**Calculated density and volume per atom across crystals that contain nitrogen**

The values of density and volume per atom in the table come from r2SCAN+rVV10 calculations in VASP on 12 crystals that contain nitrogen. We derive the mean atomic mass from the formula, not from the calculations.

```
crystal,structure,density (g/cm³),mean atomic mass (u),volume per atom (Å³)
BN,Fmm2,2.3,12,8.9
AlN,wurtzite,3.3,20,10.3
Si3N4,P-43m,3.4,20,9.8
Al2GaN3,Imm2,4.3,28,10.7
RhB2N3,P-4m2,4.8,28,9.6
GaAl3N4,P4/mmm,5.0,26,8.5
GaN,zinc blende,6.1,42,11.4
CaIrN2,R-3m,9.4,65,11.6
Ta2PtN4,P4/mmm,13.4,88,10.9
HfN,rock salt,14.0,96,11.4
TaN,rock salt,15.2,97,10.6
Ta2N,CdI2 type,15.6,125,13.3
```

Ta2N shows the highest density in the table (15.6 g/cm³), while BN shows the lowest (2.3 g/cm³). Crystals with a higher density mostly have a higher mean atomic mass as well. One exception involves GaAl3N4 and Al2GaN3. The density of GaAl3N4 is higher (5.0 g/cm³ against 4.3 g/cm³), but its mean atomic mass is lower (26 u against 28 u). Al2GaN3 is the less dense of the two although its atoms are heavier. The reason is that they take up more room, with a volume per atom of 10.7 Å³ against 8.5 Å³ for GaAl3N4. The 3 crystals that contain tantalum have a mean density of 14.7 g/cm³, the others one of 5.8 g/cm³.